Data brief: effective electron mass and band gap of crystals that contain oxygen

Below are effective electron mass and band gap of 7 crystals that contain oxygen. None of the values is measured. They were computed in Quantum ESPRESSO with AM05. Structure relaxation used a different method: PBEsol. The mean atomic mass column needs no calculation. The formula alone fixes it.

| crystal | structure | electron mass (mₑ) | band gap (eV) | mean atomic mass (u) |
|---|---|---|---|---|
| Si2GeO6 | C222 | 0.542 | 4.660 | 25.0 |
| KNaNb2O6 | Pmm2 | 0.464 | 1.968 | 34.4 |
| KLiTa2O6 | R3 | 2.657 | 4.590 | 50.4 |
| LuScO3 | I4/mcm | 1.380 | 1.428 | 53.6 |
| TaSbO5 | I4mm | 0.906 | 1.823 | 54.7 |
| TiHgO3 | R-3c | 0.417 | 1.388 | 59.3 |
| GePb2O6 | C2 | 0.188 | 0.302 | 64.8 |

Sorting by band gap roughly reverses the order by mean atomic mass. The crystals with a larger band gap mostly show a lower mean atomic mass. The trend fails for KLiTa2O6 and KNaNb2O6. By band gap, KLiTa2O6 is ahead: 4.590 eV against 1.968 eV. By mean atomic mass, the result is higher for KLiTa2O6: 50.4 u against 34.4 u.